### On the density of states near the Fermi level and lattice parameter a of crystals of space group P-3m1 that contain antimony

The following table gathers calculated density of states near the Fermi level and lattice parameter a for 6 crystals of space group P-3m1 that contain antimony. The calculations were performed in CP2K at the PBEsol level. The mean atomic mass depends only on the formula and is therefore not a calculated quantity.

<table>
<tr><th>crystal</th><th>DOS within 0.2 eV of the Fermi level (states/eV per atom)</th><th>mean atomic mass (u)</th><th>a (Å)</th></tr>
<tr><td>Bi2SbTe3</td><td>0.6</td><td>154</td><td>4.784</td></tr>
<tr><td>AlIn2Sb3</td><td>0.6</td><td>104</td><td>4.248</td></tr>
<tr><td>Bi2SbSe3</td><td>0.6</td><td>129</td><td>4.541</td></tr>
<tr><td>In2AuSb3</td><td>0.5</td><td>132</td><td>4.249</td></tr>
<tr><td>Bi2SbS3</td><td>0.5</td><td>106</td><td>4.437</td></tr>
<tr><td>NiCuSb2</td><td>0.4</td><td>91</td><td>4.105</td></tr>
</table>

There is a general tendency for the mean atomic mass to be higher in those crystals whose lattice parameter a is larger. Compare Bi2SbSe3 with In2AuSb3: the lattice parameter a is larger for Bi2SbSe3 (4.541 Å, against 4.249 Å), whereas the mean atomic mass is lower (129 u, against 132 u).

The lattice parameter a is largest for Bi2SbTe3, with 4.784 Å, and smallest for NiCuSb2, with 4.105 Å. A steady rise in lattice parameter a is seen in the series Bi2SbS3 4.437 Å, Bi2SbSe3 4.541 Å, Bi2SbTe3 4.784 Å, where only one element changes, moving down its group. AlIn2Sb3 and In2AuSb3 have almost the same lattice parameter a (4.248 Å and 4.249 Å), but clearly different mean atomic masses: 104 u and 132 u.